For 10 point defects in crystals that contain gallium, the change in volume per atom and distance to the site's neighbours were calculated with VASP 6.6.1 at the r2SCAN level and are given in the table.

| crystal | crystal structure | defect | change in volume (%) | mean distance to neighbours (Å) |
|---|---|---|---|---|
| GaB2As3 | P3m1 | Zn-doped, cell of 48 atoms | 1.69 | 2.3252 |
| Ti2GaN | P6_3/mmc | 25% C | 1.42 | 2.0945 |
| ZrGa2 | Cmmm | 25% Hf | -0.82 | 2.9337 |
| Al2GaSb2As | Imm2 | Ge-doped, cell of 30 atoms | 0.94 | 2.6490 |
| AlGa2Sb2As | Imm2 | Se-doped, cell of 30 atoms | -0.15 | 2.5945 |
| Ga6PN5 | P3m1 | 6.67% O | 1.22 | 2.0680 |
| Zr10AlGaSn6 | P-31m | 5% Hf | -0.22 | 3.0297 |
| Ga2In2Sb3As | Cm | Cd-doped, cell of 32 atoms | 0.46 | 2.7617 |
| GaCuS2 | I-42d | Ge-doped, cell of 32 atoms | 1.15 | 2.4176 |
| Ga6SbAs5 | P3m1 | Cd-doped, cell of 36 atoms | 0.90 | 2.6011 |

For most crystals in the table, a larger distance to the site's neighbours corresponds to a smaller change in volume per atom. One exception is Zn-doped GaB2As3. Its distance to the site's neighbours is larger than that of Ga6PN5 with 6.67% O (2.3252 Å against 2.0680 Å), but its change in volume per atom, 1.69 %, is larger than that of Ga6PN5 with 6.67% O, 1.22 %. Zn-doped GaB2As3 has the largest change in volume per atom (1.69 %) and ZrGa2 with 25% Hf the smallest (-0.82 %). Although Se-doped AlGa2Sb2As and Cd-doped Ga6SbAs5 are close in distance to the site's neighbours, at 2.5945 Å and 2.6011 Å, their change in volume per atom values of -0.15 % and 0.90 % are clearly different.